Calculated values of the volume per atom and maximum atomic spin moment are reported for 10 crystals that contain silver. VASP was used throughout, with PBEsol as the method. The mean atomic mass is included for reference and is derived from the chemical formula rather than from the calculations.

<table>
<tr><th>crystal</th><th>structure</th><th>mean atomic mass (u)</th><th>volume per atom (Å³)</th><th>max. spin moment of an atom (μB)</th></tr>
<tr><td>TiCrAgS4</td><td>Imma</td><td>48.00</td><td>18.390</td><td>2.755</td></tr>
<tr><td>Mn2AgAuAs2</td><td>P-4m2</td><td>94.09</td><td>16.648</td><td>3.483</td></tr>
<tr><td>MnAgGe</td><td>I4/mmm</td><td>78.48</td><td>15.692</td><td>3.213</td></tr>
<tr><td>CoAgMo6</td><td>Pm-3</td><td>92.81</td><td>14.821</td><td>0.733</td></tr>
<tr><td>SrFeAgO3</td><td>P2/m</td><td>49.89</td><td>14.471</td><td>2.591</td></tr>
<tr><td>TlNiAgF4</td><td>I4mm</td><td>63.85</td><td>14.425</td><td>1.680</td></tr>
<tr><td>Co4Ag3Pd</td><td>R-3m</td><td>83.22</td><td>13.453</td><td>1.801</td></tr>
<tr><td>Mn2AlAgO4</td><td>I-42m</td><td>38.59</td><td>12.688</td><td>4.350</td></tr>
<tr><td>Al4Co2NiAg</td><td>Pmmm</td><td>49.04</td><td>12.524</td><td>0.497</td></tr>
<tr><td>TbCoAgB2</td><td>I-4m2</td><td>69.47</td><td>12.220</td><td>5.892</td></tr>
</table>

No clear relation between the maximum atomic spin moment and the mean atomic mass is apparent in this table. Among the crystals considered, TbCoAgB2 has the largest maximum atomic spin moment, at 5.892 μB, while the smallest maximum atomic spin moment, 0.497 μB, is obtained for Al4Co2NiAg.